## Table of band gaps for crystals of four elements

Using SIESTA and PBE, we obtained the band gaps of 10 crystals of four elements, listed in the table that follows. The crystal structures had been relaxed with PBEsol before these calculations. Unlike the calculated values, the mean atomic mass comes from the formula rather than from the calculations.

| crystal | structure | mean atomic mass (u) | band gap (eV) |
|---|---|---|---|
| LaSc2BiO6 | R32 | 53.4 | 1.8 |
| LuTaGe2O6 | P4/mmm | 59.7 | 0.2 |
| ScZnGaO4 | R3m | 34.9 | 2.6 |
| La2HfMnO6 | P4/mmm | 60.7 | 0.0 |
| HfTiSi4N8 | Pm | 32.2 | 1.9 |
| MnIn4FeO8 | F-43m | 49.9 | 0.0 |
| MnAlBi2O6 | Amm2 | 59.6 | 0.0 |
| Zn2Hg2Te3S | Pm | 118.3 | 0.0 |
| YAlGa2N4 | P3m1 | 38.9 | 2.0 |
| Sr2NbRuO6 | I4/m | 46.5 | 0.0 |

- Of the crystals listed, 3 contain manganese. Their band gap averages 0.0 eV, against 1.2 eV for the remaining ones.
- As a rule, though not a strict one, the mean atomic mass decreases as the band gap increases.
- Compare LuTaGe2O6 and MnIn4FeO8. LuTaGe2O6 has the larger band gap, 0.2 eV against 0.0 eV, yet the mean atomic mass of LuTaGe2O6, at 59.7 u, is higher than the 49.9 u of MnIn4FeO8.

Not all of these crystals are necessarily accessible in practice, since calculations of this kind cannot show whether they can be made, and some exist only on paper.